Listed below are the volume per atom, maximum atomic spin moment and formation energy of 11 crystals that contain tellurium, as calculated with PBE+U using VASP 6.6.1. The mean atomic mass is given for reference and is derived from the chemical formula alone.

| crystal | structure | volume per atom (Å³) | max. spin moment of an atom (μB) | mean atomic mass (u) | formation energy (eV/atom) |
|---|---|---|---|---|---|
| Ni2TeSe2O8 | C2/c | 14.7 | 1.80 | 41 | −1.335 |
| Na2Mn3Te3O16 | C2 | 11.8 | 3.81 | 35 | −1.514 |
| Fe2Te3O8 | C2/c | 15.8 | 3.74 | 48 | −1.567 |
| CoTeO3F | P2_1/c | 13.3 | 3.10 | 42 | −1.611 |
| MnPb2TeO6 | I4/mmm | 13.7 | 4.56 | 69 | −1.647 |
| Li3Ni3TeO8 | R-3m | 10.2 | 1.68 | 30 | −1.657 |
| Li2Ni2TeO6 | C2/m | 10.6 | 1.77 | 32 | −1.722 |
| Sr3Fe2TeO9 | P-3m1 | 12.8 | 4.19 | 43 | −2.407 |
| Ba2CrTeO6 | R-3m | 15.1 | 2.96 | 55 | −2.470 |
| Ba2VTeO6 | R-3m | 15.0 | 2.64 | 55 | −2.475 |
| Ba2MnTeO6 | I4/mmm | 14.3 | 4.57 | 55 | −2.508 |

In general, a larger volume per atom is accompanied by a higher mean atomic mass. An exception to this trend is Fe2Te3O8: its volume per atom is larger than that of MnPb2TeO6 (15.8 Å³ vs 13.7 Å³), yet its mean atomic mass is lower (48 u vs 69 u). The largest volume per atom in the table is found for Fe2Te3O8, at 15.8 Å³, and the smallest for Li3Ni3TeO8, at 10.2 Å³. The 3 crystals that contain nickel have a mean volume per atom of 11.8 Å³, whereas the mean for the remaining crystals is 14.0 Å³.